### The volume per atom, minimum direct gap and density of crystals of two elements

Using PBEsol in SIESTA 5.4.2, we calculated the volume per atom, minimum direct gap and density of 12 crystals of two elements, and the results are collected in the table below.

```
crystal             volume per atom (Å³)  minimum direct gap (eV)  density (g/cm³)
BN (zinc blende)                    5.90                      8.8             3.49
CaBr2 (fluorite)                   29.27                      4.1             3.78
Sc2O3 (R3m)                        12.10                      3.5             3.79
MgS (wurtzite)                     23.12                      3.3             2.02
SrSe (rock salt)                   29.82                      2.9             4.64
Nb2O5 (P2/m)                       13.81                      2.2             4.57
SiC (R-3m)                         11.06                      1.7             3.01
ScAs (zinc blende)                 27.53                      1.5             3.61
AgCl (wurtzite)                    26.13                      1.4             4.55
Na2S3 (Cmc2_1)                     20.76                      1.3             2.27
GeO2 (P4_2/mnm)                     9.67                      0.9             5.99
Si2Ge (I-4m2)                      21.28                      0.6             3.35
```

The density and the volume per atom show no clear relation to each other here. Density is simply mean atomic mass over volume per atom. If the mass is given in u and the volume in Å³, multiplying their ratio by 1.6605 yields grams per cubic centimetre. GeO2 has the highest density in the table, 5.99 g/cm³, and MgS the lowest density, 2.02 g/cm³.